For 9 crystals of the NiAs type, the table gives elastic constant C11, lattice parameter c and elastic constant C33. The values come from HSE06 calculations run in the unnamed code.

\begin{tabular}{lrrr}
\hline
crystal & C11 (GPa) & c (Å) & C33 (GPa) \\
\hline
IrPb & 189.16 & 5.6952 & 266 \\
PtPb & 141.51 & 5.5118 & 244 \\
SrO & 157.03 & 6.1961 & 239 \\
AuSi & 141.92 & 5.4737 & 228 \\
RhPb & 156.03 & 5.8343 & 208 \\
BaO & 115.55 & 6.5948 & 174 \\
AuSn & 103.13 & 5.5819 & 159 \\
PdPb & 105.44 & 5.5625 & 145 \\
AuPb & 77.22 & 5.6254 & 126 \\
\hline
\end{tabular}

Elastic constant C33 ranges from 126 GPa for AuPb up to 266 GPa for IrPb. As a rule, the entries with a higher elastic constant C11 are also those with a higher elastic constant C33. RhPb and PtPb go against this: RhPb has the higher elastic constant C11 of the two (156.03 GPa against 141.51 GPa), yet its elastic constant C33 is lower, 208 GPa against 244 GPa.